Table of outward shift of the neighbours and gap between filled and empty levels for point defects in crystals that contain cadmium

For 13 point defects in crystals that contain cadmium, the table gives the outward shift of the neighbours and gap between filled and empty levels as calculated with PBEsol in VASP 6.6.1.

| crystal | crystal structure | defect | mean outward shift of neighbours (Å) | gap between filled and empty levels (eV) |
|---|---|---|---|---|
| Cd2SnO4 | Pbam | Cd vacancy, cell of 27 atoms | 0.14 | 0.000 |
| CdAs2 | I4_122 | Cd-on-As antisite, cell of 24 atoms | 0.27 | 0.000 |
| Zn3Cd3Se2S4 | P3m1 | Se vacancy (next to 1 Cd and 3 Zn), cell of 35 atoms | -0.14 | 1.076 |
| Zn2CdHgS4 | P3m1 | Hg vacancy, cell of 31 atoms | -0.22 | 0.000 |
| HgCdTe2 | R3m | Hg-on-Te antisite (next to 1 Cd and 3 Hg), cell of 28 atoms | 0.06 | 0.000 |
| KCdCl3 | cubic perovskite | Cd vacancy, cell of 39 atoms | 0.10 | 0.000 |
| MnCd4Te5 | I-4 | Te vacancy (next to 4 Cd), cell of 29 atoms | -0.41 | 0.778 |
| MgZnCd2S4 | P3m1 | S vacancy (next to 1 Cd and 3 Zn), cell of 31 atoms | -0.07 | 1.381 |
| CdS | wurtzite | Cd vacancy, cell of 35 atoms | -0.12 | 0.000 |
| Zn3CdSe2S2 | P3m1 | Cd vacancy, cell of 31 atoms | -0.30 | 0.000 |
| Cd3HgS4 | P3m1 | Hg-on-Cd antisite (site 3 of 3), cell of 32 atoms | 0.02 | 0.427 |
| Cd4Te2SeS | Pmm2 | Se-on-Te antisite, cell of 32 atoms | -0.13 | 0.394 |
| Mg2ZnCdTe4 | Cm | Cd-on-Zn antisite, cell of 32 atoms | 0.15 | 1.321 |

Here the gap between filled and empty levels gives no clear guide to the outward shift of the neighbours. Of all entries, the Cd-on-As antisite in CdAs2 shows the largest outward shift of the neighbours (0.27 Å), while the Te vacancy in MnCd4Te5 shows the smallest outward shift of the neighbours (-0.41 Å). On average, the outward shift of the neighbours is -0.14 Å for the 7 crystals that contain sulfur and 0.05 Å for the others.